### Gap between filled and empty levels and outward shift of the neighbours of point defects in crystals that contain lead

For 11 point defects in crystals that contain lead, the table reports the gap between filled and empty levels and outward shift of the neighbours. These are calculated values: the unnamed code was used with PBE throughout.

| crystal | crystal structure | defect | gap between filled and empty levels (eV) | mean outward shift of neighbours (Å) |
|---|---|---|---|---|
| SnPb6Se7 | I4/mmm | Pb vacancy (site 2 of 3), cell of 27 atoms | 0.000 | 0.040 |
| PbO | – | Pb vacancy, sheet, cell of 35 atoms | 0.000 | 0.347 |
| CdPb5Te6 | C2/m | Pb vacancy (site 1 of 3), cell of 23 atoms | 0.000 | -0.025 |
| SnPbTe2 | C2/m | Pb vacancy, cell of 31 atoms | 0.000 | -0.002 |
| HfTiPb2O6 | I4mm | O vacancy (next to 1 Ti), cell of 29 atoms | 0.092 | 0.392 |
| Pb7SeS6 | C2/m | S vacancy (site 2 of 3), cell of 27 atoms | 0.353 | -0.059 |
| Pb4TeSeS2 | P2/m | Te-on-Se antisite, cell of 32 atoms | 0.365 | 0.090 |
| ZrTiPb2O6 | P4mm | O vacancy (next to 1 Zr), cell of 29 atoms | 0.944 | 0.431 |
| Sn3PbO8 | Cmmm | O vacancy (site 3 of 3), cell of 23 atoms | 0.973 | -0.118 |
| Ca3PbF8 | P4/mmm | Ca vacancy (site 2 of 2), cell of 23 atoms | 1.016 | 0.183 |
| Ba2TiPbO6 | P4mm | Pb-on-Ba antisite, cell of 40 atoms | 1.046 | 0.016 |

In this table, the outward shift of the neighbours and the gap between filled and empty levels show no clear relation to each other. For the 3 crystals in the table that contain tellurium, the gap between filled and empty levels averages 0.122 eV, while the remaining crystals average 0.553 eV.